## Crystals that contain oxygen: calculated maximum zone-centre phonon frequency without LO shift, mean nearest-neighbour distance and band gap

The table that follows reports the maximum zone-centre phonon frequency without LO shift, mean nearest-neighbour distance and band gap of 10 crystals that contain oxygen, each calculated with r2SCAN+rVV10 in the unnamed plane-wave code.

```
crystal	structure	max. phonon at Γ, no LO shift (cm⁻¹)	mean nearest-neighbour distance (Å)	band gap (eV)
Al2O3	C2/m	847.56	1.784	5.553
ScTaO4	Pnc2	861.58	1.946	4.138
SrO2	I4/mmm	935.26	1.848	3.413
SrHfAl2O6	P4/mmm	870.63	1.970	2.596
Zr2Pb3O7	I4/mmm	711.72	2.191	2.422
ZrTiGe2O6	I4mm	864.49	1.945	1.799
HfGe2SnO6	P4/mmm	832.20	2.171	1.756
NiO2	P-3m1	682.12	1.856	1.267
PbAs2Te2O2	R-3m	346.62	2.571	0.745
PbSO	P4/nmm	522.92	2.493	0.000
```

Among these crystals, Al2O3 has the largest band gap at 5.553 eV, while PbSO has the smallest at 0.000 eV. Crystals with a larger band gap tend to have a higher maximum zone-centre phonon frequency without LO shift as well. The trend does not hold for Al2O3 and SrHfAl2O6. Although the band gap of Al2O3, 5.553 eV, is larger than that of SrHfAl2O6, 2.596 eV, its maximum zone-centre phonon frequency without LO shift is lower, at 847.56 cm⁻¹ against 870.63 cm⁻¹. The mean band gap is 1.056 eV among the 3 crystals that contain lead and 2.932 eV among the rest.

These results do not indicate whether each crystal can be made in practice, and some of the structures exist only on paper.